### Computed density, minimum direct gap and volume per atom for a set of crystals that contain mercury

Each of the 6 crystals that contain mercury in the table has its density, minimum direct gap and volume per atom from a calculation with HISS, run in the unnamed plane-wave code.

| crystal | density (g/cm³) | minimum direct gap (eV) | volume per atom (Å³) |
|---|---|---|---|
| MgHg4Te5 (I-4m2) | 7.07 | 0.8 | 34.377 |
| Zn2HgSe3 (I2_12_12_1) | 7.10 | 1.3 | 22.141 |
| Zn2HgTe3 (I2_12_12_1) | 7.22 | 1.0 | 27.387 |
| MgHg4Se5 (I-4m2) | 7.18 | 0.7 | 28.257 |
| Ag2HgSnTe3S (Cc) | 6.34 | 0.7 | 31.122 |
| MgHg4S5 (I-4m2) | 6.61 | 1.4 | 24.792 |

MgHg4Te5 has the largest volume per atom in the table, 34.377 Å³, and Zn2HgSe3 has the smallest, at 22.141 Å³. There is a tendency for the minimum direct gap to be smaller in crystals whose volume per atom is larger.

Compare MgHg4Te5 with MgHg4Se5: a larger volume per atom for MgHg4Te5 (34.377 Å³ against 28.257 Å³) comes with a larger minimum direct gap (0.8 eV against 0.7 eV). For the volume per atom, the mean is 30.962 Å³ over the 3 crystals that contain tellurium and 25.063 Å³ over all others. In the series MgHg4S5 24.792 Å³, MgHg4Se5 28.257 Å³, MgHg4Te5 34.377 Å³, only one element changes, moving down its group, and each step raises the volume per atom.